Using PySCF 2.15.1 with PBE, we calculated the ionisation energy, electron affinity, surface energy and band gap of 8 films with (110) faces, and the results are collected in the table.

| crystal | crystal structure | film | ionisation energy (eV) | electron affinity (eV) | surface energy (J/m²) | band gap (eV) |
|---|---|---|---|---|---|---|
| CsAu(110) | CsCl type | 9.3 Å | 3.85 | 2.484 | 0.136 | 1.368 |
| PbS(110) | rock salt | 10.6 Å | 4.21 | 4.184 | 0.497 | 0.000 |
| PbSe(110) | rock salt | 8.8 Å | 4.71 | 3.596 | 0.273 | 1.119 |
| HfSiTe4(110) | Cmc2_1 | 11.4 Å | 4.74 | 4.236 | 0.553 | 0.499 |
| HgTe(110) | zinc blende | 4.7 Å | 5.09 | 3.496 | 0.071 | 1.598 |
| AlAs(110) | zinc blende | 8.1 Å | 5.26 | 4.035 | 0.722 | 1.220 |
| GaN(110) | zinc blende | 9.7 Å | 5.77 | 4.329 | 1.698 | 1.440 |
| BP(110) | zinc blende | 6.4 Å | 5.78 | 5.105 | 1.968 | 0.676 |

Crystals with a higher ionisation energy mostly have a higher surface energy as well, though not without exceptions. Consider HgTe(110) and PbS(110). Although the ionisation energy of HgTe(110) is higher (5.09 eV against 4.21 eV), its surface energy is lower: 0.071 J/m² against 0.497 J/m². BP(110) has the highest ionisation energy in the table, at 5.78 eV, and CsAu(110) the lowest, at 3.85 eV.